Calculated band gaps of crystals that contain oxygen

For 17 crystals that contain oxygen, we calculated the band gaps using LDA as implemented in GPAW, and the results are collected here. The crystal structures were relaxed beforehand with PBEsol. The mean atomic mass is set by the formula, not by the calculations.

| crystal | structure | mean atomic mass (u) | band gap (eV) |
|---|---|---|---|
| HfZnO3 | R-3 | 58.4 | 3.9 |
| Ba2LaSbO6 | C2/m | 63.1 | 3.9 |
| ZrO2 | Pca2_1 | 41.1 | 3.8 |
| LuScAlInO6 | R3 | 45.8 | 3.5 |
| MgHfTiO5 | Amm2 | 41.3 | 3.0 |
| Ba2ZrTiO6 | Amm2 | 51.0 | 2.7 |
| HfZn2SnO6 | R3 | 52.4 | 2.7 |
| HfTiO4 | C2/m | 48.4 | 2.6 |
| KScTi2O6 | I-42m | 27.6 | 2.0 |
| AgNbO3 | C2/m | 49.8 | 1.6 |
| NaCoO2 | R-3m | 28.5 | 0.7 |
| GaInO3 | I4/mcm | 46.5 | 0.5 |
| WMoO6 | P42_12 | 47.0 | 0.4 |
| ScAgO2 | I4_1/amd | 46.2 | 0.2 |
| La2AlBiO6 | P4/mmm | 61.0 | 0.0 |
| Y2CuO4 | I4/mmm | 43.6 | 0.0 |
| CdSiCO | P3m1 | 42.1 | 0.0 |

For the 4 crystals that contain hafnium, the band gap averages 3.0 eV. The other crystals average 1.5 eV. Here the band gap and the mean atomic mass appear largely unrelated.